Calculations with PBEsol in Quantum ESPRESSO supplied the substitution energy, change in volume per atom and distance to the site's neighbours of the 15 point defects in crystals that contain sulfur shown in the table.

```
crystal	crystal structure	defect	substitution energy (eV)	change in volume (%)	mean distance to neighbours (Å)
NbSF2	P4/mmm	Sc-doped, cell of 32 atoms	-3.56	0.4	2.0458
TaInS2	P-6m2	O-doped, cell of 36 atoms	-1.57	-1.2	2.0898
HgS	P6_3mc	F-doped, cell of 36 atoms	-1.01	1.1	2.8814
SnS2	I4_1/amd	Ca-doped, cell of 24 atoms	-0.46	3.4	2.8045
VBS4	I-4	Ti-doped, cell of 30 atoms	-0.17	0.5	2.2756
HfZnCu2S4	I-4	Ag-doped, cell of 32 atoms	0.36	1.6	2.4740
Cu2ZnSnS4	I-42m	Cd-doped, cell of 32 atoms	0.47	1.6	2.5013
Zn3Cd3TeS5	P3m1	Al-doped, cell of 36 atoms	0.54	1.4	2.3328
TiS2	I4_1/amd	V-doped, cell of 24 atoms	1.46	-2.4	2.3491
CdHgS2	P3m1	As-doped, cell of 36 atoms	1.59	0.5	2.5551
Sr3Sc2Cu2S2O5	I4/mmm	As-doped, cell of 28 atoms	1.62	1.7	2.4261
MnS	R-3m	As-doped, cell of 28 atoms	1.88	-0.1	2.5349
Cd6SeS5	P-3m1	P-doped, cell of 36 atoms	2.02	0.0	2.6727
Cd2SeS	P3m1	Sb-doped, cell of 36 atoms	2.21	1.0	2.7283
Be5SO4	R3m	As-doped, cell of 40 atoms	2.68	0.3	2.0815
```

The substitution energy ranges from -3.56 eV for Sc-doped NbSF2 to 2.68 eV for As-doped Be5SO4. The distance to the site's neighbours does not follow the substitution energy in any evident manner here.

The defects considered carry no charge, and the reference for their energies is exchange of atoms with the pure elements.